**Crystals of three elements: band gap and effective electron mass**

The table below gives the band gap and effective electron mass of 6 crystals of three elements, calculated with SCAN in VASP.

| crystal | band gap (eV) | electron mass (mₑ) |
|---|---|---|
| SnSiO4 (Cc) | 3.623 | 0.512 |
| LaAlO3 (R-3c) | 4.473 | 0.721 |
| ZrPtGe (half-Heusler) | 1.513 | 1.162 |
| TiSiO4 (Pmn2_1) | 2.001 | 1.238 |
| Ag2PtF6 (P-3m1) | 2.290 | 1.239 |
| CaWO4 (I4_1/a) | 4.479 | 3.280 |

In this table there is no clear relation between effective electron mass and band gap. The largest band gap in the table belongs to CaWO4, at 4.479 eV, and the smallest to ZrPtGe, at 1.513 eV.